Listed here are 11 crystals of space group Cm together with their mean nearest-neighbour distance, density and formation energy. The calculations used PBEsol as implemented in VASP. The mean atomic mass is not a calculated result. It follows from the formula.

| crystal | mean nearest-neighbour distance (Å) | mean atomic mass (u) | density (g/cm³) | formation energy (eV/atom) |
|---|---|---|---|---|
| KZrTiSnO6 | 1.9939 | 39.29 | 3.3 | -2.388 |
| CoPt3Si4 | 2.3383 | 94.56 | 11.2 | -0.735 |
| ScSbTe2Se | 2.8201 | 100.18 | 5.9 | -0.717 |
| Ca2As5P | 2.5324 | 60.72 | 4.6 | -0.582 |
| Pd3Sn2Sb2 | 2.6930 | 114.31 | 9.2 | -0.455 |
| AlB5As2N4 | 1.5408 | 23.91 | 3.3 | -0.382 |
| Fe2NiPdB2 | 2.1093 | 49.74 | 8.7 | -0.202 |
| Ga3InSb3As | 2.5814 | 95.52 | 5.6 | -0.129 |
| Ge2Sb2Te4Se | 2.7984 | 108.68 | 6.2 | -0.082 |
| Ni2PdPt2 | 2.6020 | 122.79 | 15.4 | -0.031 |
| Nb3Si4Ge2C5 | 1.9738 | 42.60 | 5.8 | 0.019 |

Close in density, at 5.9 g/cm³ and 5.8 g/cm³, the crystals ScSbTe2Se and Nb3Si4Ge2C5 are far apart in mean atomic mass, at 100.18 u and 42.60 u. As a rule, the entries with a higher density are also those with a higher mean atomic mass. The trend does not hold for CoPt3Si4 and Ge2Sb2Te4Se. Although the density of CoPt3Si4 is higher (11.2 g/cm³ versus 6.2 g/cm³), its mean atomic mass is lower (94.56 u versus 108.68 u). Ge2Sb2Te4Se is the less dense of the two even with heavier atoms. The reason is the room they take, 29.097 Å³ per atom compared with 13.976 Å³ for CoPt3Si4, because density is mass per atom over volume per atom. The mean density is 11.1 g/cm³ among the 3 crystals that contain palladium and 5.7 g/cm³ among the others.